Calculated Poisson's ratio, Young's modulus and effective hole mass are given for 7 crystals that contain indium. The calculations used r2SCAN+D3(BJ)-ATM and were run in the unnamed plane-wave code.

\begin{tabular}{lrrrr}
\hline
crystal & structure & Poisson's ratio & Young's modulus (GPa) & hole mass (mₑ) \\
\hline
InSe & P6\_3/mmc & 0.2672 & 36 & 0.24 \\
Ga3InTe2Se2 & P3m1 & 0.2429 & 39 & 0.33 \\
In2SeS & Pmn2\_1 & 0.2282 & 49 & 0.45 \\
In4SbP3 & P-43m & 0.2911 & 78 & 0.10 \\
Al2In2SbAsP2 & Pmm2 & 0.2780 & 91 & 0.21 \\
Al2InSbP2 & P3m1 & 0.2745 & 95 & 0.25 \\
AlInO3 & R3c & 0.2606 & 278 & 2.77 \\
\hline
\end{tabular}

The largest effective hole mass in the table belongs to AlInO3 (2.77 mₑ), the smallest to In4SbP3 (0.10 mₑ). In general, the effective hole mass is smaller where the Poisson's ratio is higher. The relation is a tendency, not a rule. The tendency does not hold for Al2InSbP2 compared with InSe. With a higher Poisson's ratio (0.2745, against 0.2672 for InSe), Al2InSbP2 has a larger effective hole mass, 0.25 mₑ against 0.24 mₑ. The mean effective hole mass is 1.08 mₑ over the 3 crystals that contain aluminium and 0.28 mₑ over all other entries.

Calculations of this type do not show that all of these crystals can be made. Some have not been made and exist only on paper.